Computed formation energy, Drude plasma energy and density for a set of crystals of four elements

For 17 crystals of four elements, the formation energy, Drude plasma energy and density were calculated with r2SCAN in the unnamed code and are given in the table.

| crystal | structure | formation energy (eV/atom) | Drude plasma energy (eV) | density (g/cm³) |
|---|---|---|---|---|
| ZrW2MoN2 | Amm2 | −0.4247 | 2.65 | 12.2 |
| Nb2MoCN2 | P-6m2 | −0.7580 | 2.65 | 8.3 |
| Ti2NbMoN2 | Imm2 | −1.0172 | 2.86 | 6.8 |
| Ta2RuCN2 | Pm | −0.3513 | 2.96 | 12.1 |
| TiTaNbN3 | Amm2 | −1.3960 | 3.16 | 9.6 |
| Ti2RuMoN2 | Imm2 | −0.8677 | 3.29 | 7.7 |
| TiWMoC2 | R3m | −0.2879 | 3.94 | 10.0 |
| ZrHfSiN3 | I4mm | −1.1438 | 4.08 | 8.7 |
| Ta2Mo2CN | I-4m2 | −0.4929 | 4.45 | 12.6 |
| Al3NiCuRu | Amm2 | −0.3946 | 4.46 | 6.5 |
| In2Ni2SnSb | P-4m2 | −0.1654 | 4.86 | 8.2 |
| ZrHf2C2N | P-3m1 | −1.4345 | 5.28 | 10.8 |
| ZrHfAlN3 | I4mm | −1.5868 | 5.36 | 8.6 |
| Al3NiCuRu | P3m1 | −0.5534 | 5.42 | 6.6 |
| In2Au2SnSb | P-4m2 | −0.1332 | 6.10 | 9.6 |
| HfNb2CN2 | I4/mmm | −1.1669 | 7.38 | 9.9 |
| Nb2MoCN2 | I4/mmm | −0.7153 | 7.62 | 8.3 |

The density hardly separates TiWMoC2 (10.0 g/cm³) from HfNb2CN2 (9.9 g/cm³). Their Drude plasma energy does: 3.94 eV against 7.38 eV. No clear link between density and Drude plasma energy appears here.